Using the unnamed code, the mean nearest-neighbour distance and transverse speed of sound of 9 crystals of space group Cmm2 were calculated with r2SCAN. The results are tabulated below.

<table>
<tr><th>crystal</th><th>mean nearest-neighbour distance (Å)</th><th>transverse speed of sound (km/s)</th></tr>
<tr><td>SiGeSn2O8</td><td>1.8684</td><td>4.5</td></tr>
<tr><td>SiGePb2O8</td><td>1.8873</td><td>3.3</td></tr>
<tr><td>Mg2BiSb3O12</td><td>1.9974</td><td>3.9</td></tr>
<tr><td>FeCu3Se2S2</td><td>2.2792</td><td>2.1</td></tr>
<tr><td>Al2In2AsP3</td><td>2.4408</td><td>3.2</td></tr>
<tr><td>MgCd3Se2S2</td><td>2.5269</td><td>1.9</td></tr>
<tr><td>ZnCd3Te2Se2</td><td>2.6057</td><td>1.7</td></tr>
<tr><td>TaNbMo2</td><td>2.7141</td><td>2.6</td></tr>
<tr><td>TiTaW2</td><td>2.7302</td><td>2.1</td></tr>
</table>

At the top of the range in transverse speed of sound stands SiGeSn2O8 with 4.5 km/s. At the bottom stands ZnCd3Te2Se2 with 1.7 km/s. Where the transverse speed of sound is higher, the mean nearest-neighbour distance is usually smaller. An exception is seen for TaNbMo2 and MgCd3Se2S2: TaNbMo2 has the higher transverse speed of sound of the two (2.6 km/s against 1.9 km/s), yet its mean nearest-neighbour distance is larger (2.7141 Å against 2.5269 Å). A mean transverse speed of sound of 3.9 km/s is found for the 3 crystals that contain oxygen. For the others, the mean is 2.3 km/s.